**Calculated mean nearest-neighbour distance, formation energy and density of crystals that contain sulfur**

The values below are mean nearest-neighbour distance, formation energy and density of 13 crystals that contain sulfur, computed with r2SCAN as implemented in VASP.

| crystal | structure | mean nearest-neighbour distance (Å) | formation energy (eV/atom) | density (g/cm³) |
|---|---|---|---|---|
| Al8SiCS2N4 | Amm2 | 2.009 | −0.8599 | 2.836 |
| Fe2Se2S | C2 | 2.297 | −0.1997 | 6.535 |
| CuInS2 | P1 | 2.339 | −0.6114 | 4.738 |
| NbCu3Se2S2 | Cmm2 | 2.352 | −0.6771 | 4.850 |
| NaCu4S3 | P4/mmm | 2.422 | −0.4654 | 4.780 |
| Ag5SbS4 | Cmc2_1 | 2.486 | −0.1860 | 6.177 |
| Ag2HgSnSe2S2 | Cm | 2.508 | −0.2936 | 5.958 |
| Hg2TeS | Cm | 2.636 | −0.1739 | 7.614 |
| K2HgSnTe2S2 | Fmm2 | 2.701 | −0.6488 | 3.959 |
| Mg6Te4SeS | Cm | 2.806 | −1.1238 | 4.463 |
| Sn3Te2S | I4/mmm | 2.994 | −0.2538 | 5.965 |
| Sr3PbS4 | Pm-3m | 3.013 | −2.0299 | 4.539 |
| Ca4Te3S | Pm-3m | 3.123 | −1.9741 | 3.920 |

The highest formation energy in the table belongs to Hg2TeS (−0.1739 eV/atom), the lowest to Sr3PbS4 (−2.0299 eV/atom). The density generally follows the formation energy: a higher formation energy mostly comes with a higher density. Al8SiCS2N4 has a higher formation energy than Sr3PbS4 (−0.8599 eV/atom against −2.0299 eV/atom), yet its density is lower: 2.836 g/cm³ against 4.539 g/cm³. A further exception is CuInS2, which has a higher formation energy than NbCu3Se2S2 (−0.6114 eV/atom against −0.6771 eV/atom) but a lower density (4.738 g/cm³ against 4.850 g/cm³).